For 8 crystals that contain molybdenum we calculated the density of states near the Fermi level and Fermi velocity with LDA in SIESTA, and the results are gathered in the table below. A note on structures. These were relaxed with PBE before the calculations here. The mean atomic mass is listed for reference. It was not computed. It is fixed by the formula.

| crystal | structure | DOS within 0.2 eV of the Fermi level (states/eV per atom) | mean Fermi velocity (×10⁵ m/s) | mean atomic mass (u) |
|---|---|---|---|---|
| TaWMo | Fmm2 | 0.5 | 7.6 | 154 |
| TaWMo2 | Cmm2 | 0.4 | 6.9 | 139 |
| TaMo | Cmmm | 0.7 | 6.7 | 138 |
| RuMo2 | fluorite | 1.1 | 4.1 | 98 |
| CoMo2 | fluorite | 1.4 | 3.2 | 84 |
| CoMo | R-3m | 1.3 | 4.1 | 77 |
| AlMo2 | fluorite | 1.3 | 3.3 | 73 |
| MoP | WC type | 0.4 | 6.1 | 63 |

A rough rule holds in this set. A higher Fermi velocity tends to come with a lower density of states near the Fermi level. Treat it as a tendency only. Here is a case that breaks the rule. TaWMo has a Fermi velocity of 7.6 ×10⁵ m/s, MoP one of 6.1 ×10⁵ m/s. So the Fermi velocity is higher for TaWMo. Its density of states near the Fermi level is 0.5 states/eV per atom, though, and that is higher than 0.4 states/eV per atom for MoP. For TaWMo the Fermi velocity is 7.6 ×10⁵ m/s. No crystal in the table goes above that. For CoMo2 it is 3.2 ×10⁵ m/s, and none goes below.